We ran PBEsol calculations in VASP for 13 films that contain magnesium. The table gives the resulting mean nearest-neighbour distance, band gap and surface energy for each of them.

| crystal | crystal structure | film | mean nearest-neighbour distance (Å) | band gap (eV) | surface energy (J/m²) |
|---|---|---|---|---|---|
| Mg3Zn2HgO6(100) | C2 | 4.9 Å | 1.908 | 1.44 | 1.16 |
| Mg2SnO4(010) | Pbam | 14.7 Å | 1.994 | 3.00 | 1.07 |
| MgZnO2(010) | C2/m | 6.0 Å | 1.995 | 1.02 | 1.86 |
| MgCd3O4(010) | Amm2 | 13.0 Å | 2.056 | 0.54 | 0.78 |
| MgZnCd2S4(11-20) | P3m1 | 10.0 Å | 2.392 | 2.08 | 0.41 |
| Mg2AsCl(11-20) | R3m | 6.5 Å | 2.533 | 0.64 | 0.25 |
| MgCuAs(001) | P4/nmm | 6.2 Å | 2.640 | 0.00 | 0.66 |
| MgCdHgTe3(010) | Imm2 | 6.9 Å | 2.765 | 1.35 | 0.29 |
| Mg3Bi2(11-20) | P-3m1 | 4.7 Å | 2.891 | 0.94 | 0.44 |
| CaMg2Bi2(11-20) | P-3m1 | 4.7 Å | 2.939 | 1.23 | 0.54 |
| Mg2Bi(010) | Amm2 | 7.1 Å | 3.050 | 0.00 | 0.52 |
| YMg2(10-10) | P6_3/mmc | 10.4 Å | 3.091 | 0.00 | 0.96 |
| LaMg3(110) | Fm-3m | 7.9 Å | 3.145 | 0.00 | 0.93 |

The band gap and the mean nearest-neighbour distance tend to move in opposite directions: where the band gap is larger, the mean nearest-neighbour distance is usually smaller. This does not hold for MgCdHgTe3(010) and MgCd3O4(010). The band gap of MgCdHgTe3(010) is larger (1.35 eV against 0.54 eV), but its mean nearest-neighbour distance of 2.765 Å is larger than the 2.056 Å of MgCd3O4(010). CaMg2Bi2(11-20) and Mg2AsCl(11-20) form a further exception: CaMg2Bi2(11-20) has the larger band gap of the two (1.23 eV against 0.64 eV), but its mean nearest-neighbour distance is larger than that of Mg2AsCl(11-20) (2.939 Å against 2.533 Å). Looking at the mean nearest-neighbour distance column, the values range from 1.908 Å for Mg3Zn2HgO6(100) up to 3.145 Å for LaMg3(110).